Films with (110) faces that contain cadmium, calculated mean nearest-neighbour distance and density of states near the Fermi level

Mean nearest-neighbour distance and density of states near the Fermi level were calculated for 12 films with (110) faces that contain cadmium with PBEsol in VASP 6.6.1 and are collected below.

| crystal | crystal structure | film | mean nearest-neighbour distance (Å) | DOS within 0.2 eV of the Fermi level (states/eV per atom) |
|---|---|---|---|---|
| Cd2SeS(110) | P4/mmm | 8.3 Å | 2.6978 | 0.13 |
| CdAg(110) | CsCl type | 11.7 Å | 2.8584 | 0.37 |
| CdAgSb(110) | half-Heusler | 6.9 Å | 2.7675 | 0.41 |
| Li3Cd(110) | Fm-3m | 4.7 Å | 2.8509 | 0.58 |
| BeCdOs4Si2(110) | – | 8 Å, Cd at the surface | 2.4727 | 0.74 |
| SrLaCd2(110) | – | 11 Å, La at the surface | 3.2903 | 0.86 |
| ZrCdAu(110) | – | 10 Å, Cd at the surface | 2.8193 | 0.87 |
| SrCd(110) | CsCl type | 11.2 Å | 3.3236 | 0.93 |
| ZrCd2(110) | I4/mmm | 6.6 Å | 2.9904 | 0.96 |
| CaLa2YCd4(110) | – | 11 Å, Y at the surface | 3.2098 | 1.01 |
| BaSrCd2(110) | – | 11 Å, Ba at the surface | 3.3913 | 1.01 |
| CaLa2ScCd4(110) | – | 11 Å, Sc at the surface | 3.1285 | 1.06 |

In most rows a larger mean nearest-neighbour distance goes with a higher density of states near the Fermi level. CdAg(110) and BeCdOs4Si2(110) go against the trend. Mean nearest-neighbour distance: 2.8584 Å and 2.4727 Å. Density of states near the Fermi level: 0.37 states/eV per atom and 0.74 states/eV per atom, so the density of states near the Fermi level of CdAg(110) is lower. The largest mean nearest-neighbour distance belongs to BaSrCd2(110) (3.3913 Å) and the smallest to BeCdOs4Si2(110) (2.4727 Å).